Density of states near the Fermi level, degree of spin polarisation near the Fermi level, maximum atomic spin moment and Fermi velocity of crystals of space group Cmmm

The table below covers 8 crystals of space group Cmmm. The density of states near the Fermi level, degree of spin polarisation near the Fermi level, maximum atomic spin moment and Fermi velocity in it were calculated with PBEsol, using Quantum ESPRESSO.

| crystal | DOS within 0.2 eV of the Fermi level (states/eV per atom) | degree of spin polarisation (%) | max. spin moment of an atom (μB) | mean Fermi velocity (×10⁵ m/s) |
|---|---|---|---|---|
| Ni3Ag | 1.480 | 74.16 | 0.589 | 2.19 |
| Ni2PdPt | 1.556 | 64.32 | 0.777 | 2.65 |
| FeNi3 | 1.026 | 69.35 | 2.678 | 2.86 |
| MnNi2Pt | 0.857 | 8.12 | 3.424 | 3.30 |
| FePt3 | 0.969 | 33.38 | 3.163 | 3.85 |
| Fe2PdPt | 0.645 | 46.10 | 2.937 | 4.42 |
| IrRu | 1.575 | 21.86 | 0.572 | 4.59 |
| NbFe | 0.790 | 5.11 | 1.819 | 4.92 |

If you sort by maximum atomic spin moment, the density of states near the Fermi level mostly goes down, so a larger maximum atomic spin moment tends to come with a lower density of states near the Fermi level. Not every crystal fits, though. MnNi2Pt has a maximum atomic spin moment of 3.424 μB against 2.937 μB for Fe2PdPt, but its density of states near the Fermi level, at 0.857 states/eV per atom, is higher than the 0.645 states/eV per atom of Fe2PdPt. Take the 4 crystals that contain iron. Their mean maximum atomic spin moment is 2.649 μB. For the remaining crystals it's 1.341 μB. Among these crystals, MnNi2Pt has the largest maximum atomic spin moment, 3.424 μB, while IrRu has the smallest, 0.572 μB.